Crystals that contain hydrogen: density, volume per atom and band gap

For 8 crystals that contain hydrogen, we calculated the density, volume per atom and band gap with r2SCAN in the unnamed plane-wave code, and the results are gathered in the table below. We should keep in mind that the mean atomic mass comes from the formula alone, not from the calculations.

```
crystal    structure  density (g/cm³)  mean atomic mass (u)  volume per atom (Å³)  band gap (eV)
CsH             I4mm             3.42                  67.0                  32.5           2.91
CsH      zinc blende             2.60                  67.0                  42.7           3.15
H3C5I2N         Fmm2             2.89                  30.1                  17.3           3.34
Ti3H2          P-3m1             4.50                  29.1                  10.7           0.00
TiH        rock salt             4.46                  24.4                   9.1           0.00
TiH3          I4/mmm             3.68                  12.7                   5.7           0.00
MgH         P6_3/mmc             1.63                  12.7                  12.9           0.00
Mg2FeH6        Fm-3m             2.85                  12.3                   7.1           2.48
```

For the volume per atom, the two extremes are CsH (zinc blende), at 42.7 Å³, and TiH3, at 5.7 Å³. Crystals with a higher mean atomic mass mostly have a larger volume per atom as well, although this is a tendency rather than a strict rule. Compare TiH with MgH. Although the mean atomic mass of TiH (24.4 u) is higher than that of MgH (12.7 u), the volume per atom of TiH (9.1 Å³) is smaller than that of MgH (12.9 Å³).